## Maximum atomic spin moments of crystals of space group Im-3

Using VASP with r2SCAN, maximum atomic spin moments were calculated for 12 crystals of space group Im-3. The table gives the results. Geometries come from an earlier relaxation with PBE+U. Mean atomic mass follows from the chemical formula alone and is given for comparison.

```
crystal      max. spin moment of an atom (μB)  mean atomic mass (u)
MgCr7O12                                  3.0                    29
LiCr4Co3O12                               2.6                    29
NaV3Mn4O12                                3.6                    29
CaCr7O12                                  3.0                    30
CaMn4Co3O12                               3.5                    31
CaMn4Cu3O12                               3.3                    32
SrCr7O12                                  3.0                    32
RbMn7O12                                  3.9                    33
YFe4Ni3O12                                3.9                    34
BaMn3Ni4O12                               3.7                    36
SrCo3Ru4O12                               1.5                    43
Cr4CdSb3O12                               2.8                    44
```

No clear relation between maximum atomic spin moment and mean atomic mass shows up in this table.